Calculated lattice parameter a and density of crystals of space group P2/m that contain oxygen

The following table gives calculated values for the lattice parameter a and density of 10 crystals of space group P2/m that contain oxygen. The calculations were carried out in UPET 0.3.1 with PET-OMAD-S. Only the mean atomic mass is not a calculated quantity here, as it follows from the formula.

```json
[
  {"crystal": "HfTiRu2O8", "mean atomic mass (u)": 46, "a (Å)": 4.6161, "density (g/cm³)": 7.0},
  {"crystal": "NbW3O8", "mean atomic mass (u)": 64, "a (Å)": 4.9655, "density (g/cm³)": 9.6},
  {"crystal": "Si3GeO8", "mean atomic mass (u)": 24, "a (Å)": 4.2488, "density (g/cm³)": 4.8},
  {"crystal": "HfW3O8", "mean atomic mass (u)": 72, "a (Å)": 4.9445, "density (g/cm³)": 10.4},
  {"crystal": "TiSi3O8", "mean atomic mass (u)": 22, "a (Å)": 4.2917, "density (g/cm³)": 4.3},
  {"crystal": "ZrW3O8", "mean atomic mass (u)": 64, "a (Å)": 4.9798, "density (g/cm³)": 9.3},
  {"crystal": "Ti3NbO8", "mean atomic mass (u)": 30, "a (Å)": 4.6514, "density (g/cm³)": 4.7},
  {"crystal": "SiGe3O8", "mean atomic mass (u)": 31, "a (Å)": 4.3647, "density (g/cm³)": 5.7},
  {"crystal": "Cu7AgO4", "mean atomic mass (u)": 51, "a (Å)": 4.2931, "density (g/cm³)": 6.5},
  {"crystal": "AlIn3Cu4O8", "mean atomic mass (u)": 47, "a (Å)": 5.5456, "density (g/cm³)": 6.2}
]
```

Of the crystals in the table, AlIn3Cu4O8 has the largest lattice parameter a, 5.5456 Å, and Si3GeO8 has the smallest, 4.2488 Å. There is a general tendency for the lattice parameter a to be larger where the mean atomic mass is higher. The tendency does not hold for every pair. Compare HfW3O8 and AlIn3Cu4O8: HfW3O8 has the higher mean atomic mass (72 u against 47 u), while its lattice parameter a is smaller (4.9445 Å against 5.5456 Å). A further exception concerns Cu7AgO4 and Ti3NbO8: Cu7AgO4 has the higher mean atomic mass (51 u against 30 u), yet its lattice parameter a is smaller than that of Ti3NbO8 (4.2931 Å against 4.6514 Å).